## Degree of spin polarisation near the Fermi level and volume per atom calculated for crystals of space group P2/m

For 8 crystals of space group P2/m, the degree of spin polarisation near the Fermi level and volume per atom were computed at the LDA level with SIESTA 5.4.2. The results are collected in the table.

```
crystal     degree of spin polarisation (%)  volume per atom (Å³)
FePdTe2Se2                               50                20.905
FeNiPd2                                  70                12.586
CoNi2Pt                                  65                11.394
MnPdTe2Se2                               31                21.678
VPtTe4                                   53                24.841
CoNi2Cu                                  67                10.201
AlCo2Ag3                                 61                13.613
MnGaSe2Br                                18                22.527
```

Among the crystals listed, VPtTe4 has the largest volume per atom, at 24.841 Å³, and CoNi2Cu the smallest, at 10.201 Å³. The volume per atom is mostly smaller where the degree of spin polarisation near the Fermi level is higher. This tendency is not followed by VPtTe4 and MnPdTe2Se2. Although VPtTe4 has the higher degree of spin polarisation near the Fermi level (53 % against 31 %), its volume per atom is larger (24.841 Å³ against 21.678 Å³).